The table below lists the band gap, lattice parameter a and density of 8 crystals with the zinc-blende structure. I calculate all values with PBE+D3(BJ) in GPAW.

| crystal | band gap (eV) | a (Å) | density (g/cm³) |
|---|---|---|---|
| HgSe | 0.0 | 6.18 | 7.852 |
| AlN | 3.3 | 4.38 | 3.235 |
| BN | 4.5 | 3.60 | 3.519 |
| InP | 0.6 | 5.89 | 4.749 |
| GaP | 1.6 | 5.49 | 4.047 |
| BP | 1.2 | 4.51 | 3.028 |
| ZrCl | 0.0 | 5.70 | 4.543 |
| AlP | 1.6 | 5.46 | 2.369 |

Crystals with a larger band gap mostly have a smaller lattice parameter a, though not without exception. GaP and BP go against this: GaP has the larger band gap (1.6 eV against 1.2 eV), yet its lattice parameter a is larger, 5.49 Å against 4.51 Å. With one element going down a group (BP 4.51 Å, AlP 5.46 Å, GaP 5.49 Å, InP 5.89 Å), the lattice parameter a rises step by step. BN has the smallest lattice parameter a, 3.60 Å, and HgSe the largest, 6.18 Å.